Calculated distance to the site's neighbours and substitution energy for a set of magnesium-doped crystals

The table below collects the distance to the site's neighbours and substitution energy of 10 magnesium-doped crystals, all of which were calculated at the HSE06 level with the unnamed plane-wave code.

| crystal | crystal structure | defect | mean distance to neighbours (Å) | substitution energy (eV) |
|---|---|---|---|---|
| LiO | P6_3/mmc | Mg-doped, cell of 32 atoms | 1.9940 | 1.138 |
| PbS | rock salt | Mg-doped, cell of 32 atoms | 2.7690 | -1.414 |
| InNi3Sn2 | P6/mmm | Mg-doped, cell of 36 atoms | 2.6534 | -0.014 |
| In2Pt | antifluorite | Mg-doped, cell of 24 atoms | 2.7769 | -0.285 |
| ZrO2 | P2_1/c | Mg-doped, cell of 24 atoms | 2.1725 | 8.234 |
| CoSi2 | fluorite | Mg-doped, cell of 24 atoms | 2.4114 | 1.643 |
| Mn2Al | I4/mmm | Mg-doped, cell of 27 atoms | 2.5042 | -0.074 |
| Sc2C | CdI2 type | Mg-doped, cell of 27 atoms | 2.3392 | 1.036 |
| Pd5GeSn | P4/mmm | Mg-doped, cell of 28 atoms | 2.8309 | -0.087 |
| PbTe | rock salt | Mg-doped, cell of 32 atoms | 3.0939 | -0.725 |

At one end of the range of substitution energies stands Mg-doped ZrO2 with 8.234 eV, at the other Mg-doped PbS with -1.414 eV. On the whole, the substitution energy and the distance to the site's neighbours move in opposite directions: where the substitution energy is higher, the distance to the site's neighbours is usually smaller. One pair that goes against it is Mg-doped Pd5GeSn and Mg-doped PbS. Although Mg-doped Pd5GeSn has the higher substitution energy, -0.087 eV compared with -1.414 eV, its distance to the site's neighbours of 2.8309 Å is larger than the 2.7690 Å of Mg-doped PbS. All defects considered here are neutral, with energies given for atoms exchanged with the pure elements.